### Calculated mean nearest-neighbour distance, energy above the bulk and layer spacing across sheets that contain sulfur

This table gathers 10 sheets that contain sulfur and gives the mean nearest-neighbour distance, energy above the bulk and layer spacing of each, as rVV10 predicts them in VASP 6.6.1.

```
crystal         form  mean nearest-neighbour distance (Å)  energy above the bulk (J/m²)  layer spacing (Å)
SiS         4 layers                                2.179                          0.34               6.73
Hf2SeS3     3 layers                                2.586                          0.39               5.97
ZrS3        2 layers                                2.365                          0.40               9.00
SiS2        2 layers                                2.337                          0.40               5.85
HfS2        3 layers                                2.568                          0.40               5.86
TiS3        2 layers                                2.270                          0.43               8.82
GeBi2Te2S2  2 layers                                2.893                          0.45              13.57
TiSeS       5 layers                                2.486                          0.45               5.95
MoSeS       2 layers                                2.485                          0.48               6.58
SbS2        2 layers                                2.345                          0.59               5.24
```

The energy above the bulk ranges from 0.34 J/m² for SiS up to 0.59 J/m² for SbS2. The mean nearest-neighbour distance and the energy above the bulk show no clear relation in this table. ZrS3 and SbS2 have nearly the same mean nearest-neighbour distance, 2.365 Å and 2.345 Å, but clearly different energies above the bulk, 0.40 J/m² and 0.59 J/m².